## Calculated electronic permittivity, volume per atom and Poisson's ratio for crystals that contain yttrium

Here are 7 crystals that contain yttrium with their electronic permittivity, volume per atom and Poisson's ratio. These values come from r2SCAN calculations run in the unnamed code.

```json
[
  {"crystal": "LaYAl2O6", "structure": "Imm2", "electronic relative permittivity": 4.150, "volume per atom (Å³)": 10.56, "Poisson's ratio": 0.25},
  {"crystal": "LuYAl2O6", "structure": "Imm2", "electronic relative permittivity": 3.915, "volume per atom (Å³)": 10.02, "Poisson's ratio": 0.28},
  {"crystal": "Y3AlO6", "structure": "R3", "electronic relative permittivity": 3.864, "volume per atom (Å³)": 12.61, "Poisson's ratio": 0.30},
  {"crystal": "Y2O3", "structure": "R-3c", "electronic relative permittivity": 3.862, "volume per atom (Å³)": 14.56, "Poisson's ratio": 0.30},
  {"crystal": "YGa2N3", "structure": "P-3m1", "electronic relative permittivity": 8.432, "volume per atom (Å³)": 11.11, "Poisson's ratio": 0.31},
  {"crystal": "YCuO2", "structure": "R-3m", "electronic relative permittivity": 4.633, "volume per atom (Å³)": 15.31, "Poisson's ratio": 0.37},
  {"crystal": "Y2Au2SO3", "structure": "Pm", "electronic relative permittivity": 5.433, "volume per atom (Å³)": 18.24, "Poisson's ratio": 0.38}
]
```

As a rough rule, crystals with a higher Poisson's ratio here also tend to have a larger volume per atom, though not in every case. YGa2N3 and Y2O3 go against the trend. The Poisson's ratio is higher for YGa2N3 (0.31 versus 0.30), but the volume per atom of YGa2N3 (11.11 Å³) is smaller than that of Y2O3 (14.56 Å³). Of all the entries, LaYAl2O6 has the lowest Poisson's ratio (0.25), while Y2Au2SO3 has the highest (0.38). The mean Poisson's ratio is 0.28 for the 3 crystals that contain aluminium and 0.34 for all the others.